Each of the 12 crystals of space group Cmmm in the table was calculated with PW91 in SIESTA, and the table gives the resulting lattice parameter c, maximum zone-centre phonon frequency without LO shift and minimum optical phonon frequency.

```
crystal  c (Å)  max. phonon at Γ, no LO shift (cm⁻¹)  min. optical phonon at Γ (cm⁻¹)
W2MoO9   3.825                                   989                          -366.81
Re2MoO9  3.785                                   816                            21.39
CuSbF4   3.719                                   406                           -63.81
ZrHfO4   3.255                                   765                            96.42
ZrTiO4   3.139                                   770                          -203.89
ZrGeO4   3.111                                   756                           104.65
TiIrO4   3.093                                   749                           -89.32
NbRuO4   3.057                                   661                          -144.55
IrWO4    3.057                                   724                           111.67
TiNbO4   2.986                                   648                           115.98
RuWO4    2.840                                   746                           120.47
Ni3Pd    2.608                                   271                            67.20
```

Of all the entries, W2MoO9 reaches the highest maximum zone-centre phonon frequency without LO shift and Ni3Pd the lowest, with 989 cm⁻¹ and 271 cm⁻¹ respectively. Crystals with a higher maximum zone-centre phonon frequency without LO shift tend to have a larger lattice parameter c as well, though not in every case. A departure from this pattern is seen for TiIrO4 and CuSbF4. Their maximum zone-centre phonon frequencies without LO shift are 749 cm⁻¹ and 406 cm⁻¹, so TiIrO4 has the higher maximum zone-centre phonon frequency without LO shift, but the lattice parameters c are 3.093 Å and 3.719 Å, so the lattice parameter c of TiIrO4 is smaller. Of the crystals in the table, 3 contain tungsten. Their mean maximum zone-centre phonon frequency without LO shift is 820 cm⁻¹, against 649 cm⁻¹ for the others. In the table of phonon frequencies below, a negative value stands for an imaginary frequency, which means that the structure is not stable in this form.